The table below collects the density of states near the Fermi level, lattice parameter a, Drude plasma energy and product of resistivity and mean free path of 14 crystals with the cubic Laves structure, all of which were calculated with r2SCAN in the unnamed code.

```
crystal,DOS within 0.2 eV of the Fermi level (states/eV per atom),a (Å),Drude plasma energy (eV),resistivity × mean free path (×10⁻¹⁶ Ω m²)
BaRh2,1.124,7.86,4.089,9.80
SrPd2,0.360,7.86,2.881,31.43
NaAu2,0.228,7.85,5.792,15.31
LaPt2,0.353,7.82,3.119,25.25
SrPt2,0.621,7.82,4.499,12.45
SrIr2,0.948,7.70,3.454,13.22
SrRh2,1.028,7.69,4.476,9.47
LaRh2,0.459,7.65,3.705,17.51
YPt2,0.516,7.65,3.708,17.96
YIr2,0.560,7.54,2.553,25.11
CaIr2,0.890,7.53,3.679,12.20
YRh2,0.537,7.50,3.701,16.54
LiPt2,0.351,7.38,5.740,12.52
Cu2Pt,0.318,6.71,6.461,9.73
```

- Within this set, SrPd2 has the largest product of resistivity and mean free path, at 31.43 ×10⁻¹⁶ Ω m², whereas SrRh2 has the smallest product of resistivity and mean free path, at 9.47 ×10⁻¹⁶ Ω m².
- The product of resistivity and mean free path and the Drude plasma energy tend to run in opposite directions here: a larger product of resistivity and mean free path usually goes together with a lower Drude plasma energy.
- The comparison between NaAu2 and BaRh2 does not fit this picture. The product of resistivity and mean free path of NaAu2 is 15.31 ×10⁻¹⁶ Ω m², larger than the 9.80 ×10⁻¹⁶ Ω m² of BaRh2, but the Drude plasma energy of NaAu2 is higher, at 5.792 eV compared with 4.089 eV.
- BaRh2 and Cu2Pt have nearly the same product of resistivity and mean free path, 9.80 ×10⁻¹⁶ Ω m² and 9.73 ×10⁻¹⁶ Ω m², yet their values of Drude plasma energy differ clearly, at 4.089 eV and 6.461 eV.